## Crystals of space group Cmcm that contain oxygen and their calculated lattice parameter c, formation energy and minimum direct gap

Let's start with the table. It holds the lattice parameter c, formation energy and minimum direct gap of 6 crystals of space group Cmcm that contain oxygen, all computed with vdW-DF-cx in SIESTA.

| crystal | c (Å) | formation energy (eV/atom) | minimum direct gap (eV) |
|---|---|---|---|
| NbCuSe2O7 | 7.25 | -1.2100 | 0.23 |
| LiNbSe2O7 | 7.29 | -1.5341 | 2.37 |
| NbAuSe2O7 | 7.34 | -1.1104 | 0.57 |
| NbAgSe2O7 | 7.35 | -1.2451 | 1.21 |
| NaNbSe2O7 | 7.36 | -1.5500 | 2.40 |
| TaNbO5 | 7.46 | -2.7070 | 1.19 |

The lattice parameter c spans from 7.25 Å for NbCuSe2O7 up to 7.46 Å for TaNbO5. In general, a larger lattice parameter c comes with a lower formation energy in this table, with some exceptions. NbAuSe2O7 and NbCuSe2O7 go against the trend. NbAuSe2O7 has the larger lattice parameter c of the two (7.34 Å versus 7.25 Å), but its formation energy of -1.1104 eV/atom is higher than the -1.2100 eV/atom we get for NbCuSe2O7. In the series NbCuSe2O7 7.25 Å, NbAgSe2O7 7.35 Å, NbAuSe2O7 7.34 Å we swap one element for the next one down its group, and the lattice parameter c doesn't follow a steady rise or fall.

Calculations like these do not tell us whether all of these crystals can be made, and some exist only on paper.